## Density, volume per atom and band gap of crystals of four elements

Here we look at 11 crystals of four elements. Their density, volume per atom and band gap, given in the table, come from calculations with r2SCAN carried out in the unnamed plane-wave code. The mean atomic mass is simply obtained from the formula of each crystal, not from the calculations.

```
crystal,structure,density (g/cm³),volume per atom (Å³),band gap (eV),mean atomic mass (u)
KRb2TlF6,Fm-3m,4.4,19.98,4,52.84
BeCu2GeSe4,I-4,5.4,20.25,1,65.58
KTlS2O8,R32,4.3,14.07,3,36.30
NaScTl2F6,Fm-3m,6.2,15.76,5,59.07
H6C2SO2,Cmcm,1.5,9.57,7,8.56
YbTl2ClO4,P4/mmm,8.7,16.18,0,85.16
Rb2NaCrF6,Fm-3m,4.0,14.79,4,35.99
Ba2TaBiO6,Fm-3m,7.9,15.93,3,76.06
H4CN2O,P-42_1m,1.4,9.08,6,7.51
La2FeCo2C,Immm,7.2,17.88,0,77.26
PbSbBrO2,Cmcm,7.3,20.16,2,88.17
```

If we order the crystals by mean atomic mass, the band gap mostly decreases along the list, so a higher mean atomic mass tends to come with a smaller band gap. A case that runs against it is NaScTl2F6, whose mean atomic mass of 59.07 u exceeds the 36.30 u of KTlS2O8, while its band gap of 5 eV is larger than the value for KTlS2O8, 3 eV.